Results for crystals that contain aluminium: density and formation energy

For 9 crystals that contain aluminium, the density and formation energy come from calculations with PBEsol in VASP. The table collects them.

```
crystal,structure,density (g/cm³),formation energy (eV/atom)
HfAlTlBi2,P-4m2,8.868,0.15
AlNiCu,Fmmm,6.566,-0.05
AlGa4As4N,R3m,5.032,-0.19
MnAlAgPt,F-43m,10.807,-0.34
Al7GaAu4,R3m,8.028,-0.43
TiAl2,I4_1/amd,3.623,-0.44
AlAgTeS,P1,4.907,-0.49
YScAl4,Pmma,3.552,-0.52
Sc2AlFeO6,R3,4.313,-2.87
```

The highest density belongs to MnAlAgPt, at 10.807 g/cm³. The lowest belongs to YScAl4, at 3.552 g/cm³. The density and the formation energy tend to rise together. A higher density usually comes with a higher formation energy. An exception to the trend: MnAlAgPt has a higher density than AlNiCu (10.807 g/cm³ against 6.566 g/cm³), but a lower formation energy (-0.34 eV/atom against -0.05 eV/atom).